# Calculated band gap and effective electron mass of crystals of space group R3m

For 6 crystals of space group R3m we calculated the band gap and effective electron mass with BLYP in SIESTA 5.4.2. The values are set out in the following table. The crystal structures were relaxed beforehand with r2SCAN. The mean atomic mass is not a calculated result: it follows directly from the chemical formula.

| crystal | band gap (eV) | electron mass (mₑ) | mean atomic mass (u) |
|---|---|---|---|
| ScGe3H3O6 | 2.0 | 0.905 | 27.8 |
| B2SbP | 0.6 | 0.321 | 43.6 |
| SiC | 2.3 | 0.370 | 20.0 |
| Ga3In2N5 | 0.3 | 0.068 | 50.9 |
| ZrHf2TiO8 | 2.0 | 2.396 | 52.0 |
| B2SbAs | 1.0 | 0.307 | 54.6 |

The data suggest that the effective electron mass is generally larger for crystals with a larger band gap. This does not hold for every pair. SiC has the larger band gap (2.3 eV against 2.0 eV for ZrHf2TiO8), yet its effective electron mass is smaller: 0.370 mₑ against 2.396 mₑ. For effective electron mass, the extremes are ZrHf2TiO8 at 2.396 mₑ and Ga3In2N5 at 0.068 mₑ, the former being the largest and the latter the smallest in the table.